**Crystals that contain tin and their volume per atom and density**

The table that follows gathers 12 crystals that contain tin together with their volume per atom and density. The values are not measured but calculated, with PBE+D3(BJ) as implemented in VASP. The mean atomic mass is derived from the formula of each crystal and not from the calculations. I should add that these calculations say nothing about whether each of these crystals can actually be made. Some are known only from calculations.

```
crystal             volume per atom (Å³)  mean atomic mass (u)  density (g/cm³)
SnCl3 (P-31m)                      27.72                 56.27              3.4
ZrSn2Te3Se3 (P3m1)                 27.43                105.37              6.4
SnAsF (P3m1)                       21.40                 70.88              5.5
ZrSnN2Cl2 (C2/m)                   17.53                 51.47              4.9
HfSnTe2S2 (Pm)                     27.06                102.75              6.3
HgSnTeSe (R3m)                     32.64                131.47              6.7
GeSn3Te8 (P2/m)                    29.50                120.80              6.8
Pd2SnTe4Se2 (P3m1)                 24.08                111.10              7.7
MgSn2O3 (P2_1/m)                   17.08                 51.62              5.0
VPtSn2S8 (P2)                      20.05                 61.66              5.1
TaSn3Te3Se5 (Pm)                   27.17                109.56              6.7
SnAs (rock salt)                   23.52                 96.82              6.8
```

No crystal in the table exceeds Pd2SnTe4Se2 in density (7.7 g/cm³), and none falls below SnCl3 (3.4 g/cm³). A higher mean atomic mass goes, in most cases, with a higher density. Consider ZrSn2Te3Se3 and SnAs. The mean atomic mass is 105.37 u for ZrSn2Te3Se3 and 96.82 u for SnAs, so ZrSn2Te3Se3 has the higher mean atomic mass. Its density, however, is lower: 6.4 g/cm³, as against 6.8 g/cm³. Comparing ZrSn2Te3Se3 with SnAs, the heavier atoms of ZrSn2Te3Se3 are outweighed by the larger space they fill. With a volume per atom of 27.43 Å³ against 23.52 Å³, ZrSn2Te3Se3 ends up as the less dense crystal. Averaged over the 6 crystals that contain tellurium, the density is 6.8 g/cm³. For the remaining crystals the mean is 5.1 g/cm³.